**Results: elastic constant C44, bulk modulus, volume per atom and shear modulus for crystals of three elements**

Below are the elastic constant C44, bulk modulus, volume per atom and shear modulus for 11 crystals of three elements. All values are my own calculations, done with MACE-MPA-0 in MACE 0.3.16.

```
crystal	C44 (GPa)	bulk modulus (GPa)	volume per atom (Å³)	shear modulus (GPa)
SrNbO3 (cubic perovskite)	53.9	172.46	13.57	75.7
LuSc2N3 (P-3m1)	157.5	195.97	12.15	160.2
BaTiS3 (cubic perovskite)	31.8	65.92	22.42	33.4
Ga2CS (R3m)	28.0	74.72	15.93	41.4
K3I2Cl (P-3m1)	8.9	12.92	41.10	6.8
Ge3Sn2Pb3 (P3m1)	3.9	31.61	33.24	5.2
Hf3P2S3 (P-62m)	5.0	101.65	18.95	26.4
TiTaW2 (P4/mmm)	56.1	204.17	16.58	63.1
Cu2BiCl (R3m)	10.6	47.48	22.22	11.5
Ca2MgO3 (P-3m1)	78.5	114.82	12.57	75.3
In2AgAu2 (P-3m1)	14.0	63.86	22.07	12.5
```

Sorting by shear modulus roughly sorts by elastic constant C44 too, since higher shear moduli tend to come with higher elastic constants C44. One pair that does not fit is Hf3P2S3 (shear modulus 26.4 GPa, elastic constant C44 5.0 GPa) and Cu2BiCl (shear modulus 11.5 GPa, elastic constant C44 10.6 GPa). The shear modulus of Hf3P2S3 is higher, and still its elastic constant C44 is lower. I get the highest elastic constant C44 for LuSc2N3, at 157.5 GPa, and the lowest elastic constant C44 for Ge3Sn2Pb3, at 3.9 GPa.